The mean nearest-neighbour distance, density and minimum optical phonon frequency tabulated here were calculated for 20 crystals of space group R3m. The calculations used r2SCAN and were run in the unnamed code.

<table>
<tr><th>crystal</th><th>mean nearest-neighbour distance (Å)</th><th>density (g/cm³)</th><th>min. optical phonon at Γ (cm⁻¹)</th></tr>
<tr><td>MgPbTeSe</td><td>2.94</td><td>6.55</td><td>57.2</td></tr>
<tr><td>Al3InSb4</td><td>2.69</td><td>4.60</td><td>35.0</td></tr>
<tr><td>Al2Ga3Sb5</td><td>2.66</td><td>4.98</td><td>34.7</td></tr>
<tr><td>Mg2Zn5Te6S</td><td>2.61</td><td>4.86</td><td>21.2</td></tr>
<tr><td>LiGaTe2</td><td>2.60</td><td>4.61</td><td>38.3</td></tr>
<tr><td>Cd2PCl</td><td>2.54</td><td>4.32</td><td>33.7</td></tr>
<tr><td>ScAgS2</td><td>2.51</td><td>4.32</td><td>37.5</td></tr>
<tr><td>AlInAs2</td><td>2.50</td><td>4.74</td><td>59.3</td></tr>
<tr><td>AlGa2In2As5</td><td>2.49</td><td>5.11</td><td>36.2</td></tr>
<tr><td>Zn5Cd2Se7</td><td>2.48</td><td>5.37</td><td>23.5</td></tr>
<tr><td>Al4GaAs4P</td><td>2.43</td><td>3.77</td><td>53.0</td></tr>
<tr><td>Mg2Zn3SeS4</td><td>2.37</td><td>3.50</td><td>40.2</td></tr>
<tr><td>CuInS2</td><td>2.35</td><td>4.74</td><td>44.2</td></tr>
<tr><td>YSc2In2N5</td><td>2.30</td><td>6.35</td><td>80.6</td></tr>
<tr><td>In2O3</td><td>2.12</td><td>6.87</td><td>93.8</td></tr>
<tr><td>MgSnN2</td><td>2.05</td><td>5.05</td><td>125.5</td></tr>
<tr><td>GaB4AsP4</td><td>2.01</td><td>3.80</td><td>87.9</td></tr>
<tr><td>B5SbAsP3</td><td>2.00</td><td>4.29</td><td>97.8</td></tr>
<tr><td>InGaZnO4</td><td>1.98</td><td>6.40</td><td>90.0</td></tr>
<tr><td>Fe3PO7</td><td>1.74</td><td>3.99</td><td>50.3</td></tr>
</table>

In terms of minimum optical phonon frequency, MgSnN2 (125.5 cm⁻¹) and Mg2Zn5Te6S (21.2 cm⁻¹) mark the two ends of the range. Taken as a whole, the table suggests that a smaller mean nearest-neighbour distance usually accompanies a higher minimum optical phonon frequency. An exception is MgPbTeSe compared with Zn5Cd2Se7: although the minimum optical phonon frequency of MgPbTeSe is higher (57.2 cm⁻¹ against 23.5 cm⁻¹), its mean nearest-neighbour distance is larger (2.94 Å against 2.48 Å). A mean minimum optical phonon frequency of 35.8 cm⁻¹ is found for the 4 crystals that contain sulfur, and one of 62.3 cm⁻¹ for those that do not.